The table below lists the density, volume per atom and formation energy of 8 crystals of space group I-4m2, all calculated with r2SCAN+D3(BJ) in the unnamed code.

| crystal | density (g/cm³) | volume per atom (Å³) | formation energy (eV/atom) |
|---|---|---|---|
| MgHg4Te5 | 7.049 | 34.5 | -0.34 |
| MgHg4S5 | 6.577 | 24.9 | -0.55 |
| Zn3TeS2 | 4.884 | 22.0 | -0.81 |
| Zr2SiGeO8 | 5.036 | 11.3 | -3.13 |
| Cd5S4O | 5.143 | 22.8 | -0.89 |
| Hg3TeS2 | 7.704 | 28.5 | -0.21 |
| ZnCd2Se2S | 5.284 | 25.2 | -0.79 |
| Th2SiGeO8 | 6.920 | 13.9 | -3.35 |

Looking at density and volume per atom side by side, most crystals with a higher density also show a larger volume per atom. An example that goes the other way: the density of Th2SiGeO8 (6.920 g/cm³) is higher than that of Cd5S4O (5.143 g/cm³), and still Th2SiGeO8 has a smaller volume per atom, 13.9 Å³ compared with 22.8 Å³.

In this workflow, density is computed as mean atomic mass over volume per atom. A factor of 1.6605 converts u/Å³ into g/cm³. If you split the table, the 3 crystals that contain mercury come to a mean density of 7.110 g/cm³, compared with 5.453 g/cm³ for the rest.